This table holds surface energy and mean nearest-neighbour distance of 9 films that contain cobalt. None of it is measured. I calculated everything with PET-OMat-S in UPET 0.3.1.

```
crystal           crystal structure    film  surface energy (J/m²)  mean nearest-neighbour distance (Å)
CoNi3(100)                   I4/mmm   5.2 Å                   2.50                               2.4454
FeCo(110)                 CsCl type   9.9 Å                   2.31                               2.4230
Co2MoB4(001)                   Immm  18.5 Å                   2.28                               1.9348
Ti3CoPd2Ge3(010)               Amm2  11.5 Å                   1.79                               2.5025
ScHfCo2(110)                Heusler   4.4 Å                   1.52                               2.5128
CoCuGe2(100)                 Pmn2_1   7.1 Å                   1.29                               2.3495
LaCo2P2(101)                 I4/mmm   3.5 Å                   1.25                               2.3057
NaCoO2(11-20)              P6_3/mmc   4.4 Å                   0.98                               1.9441
BaCoNiAs2(100)                I-4m2   6.1 Å                   0.71                               2.4938
```

In this table the mean nearest-neighbour distance does not follow the surface energy in any clear way. The mean nearest-neighbour distance ranges from 1.9348 Å for Co2MoB4(001) to 2.5128 Å for ScHfCo2(110). FeCo(110) and Co2MoB4(001) have nearly the same surface energy, 2.31 J/m² and 2.28 J/m², but clearly different mean nearest-neighbour distances: 2.4230 Å and 1.9348 Å.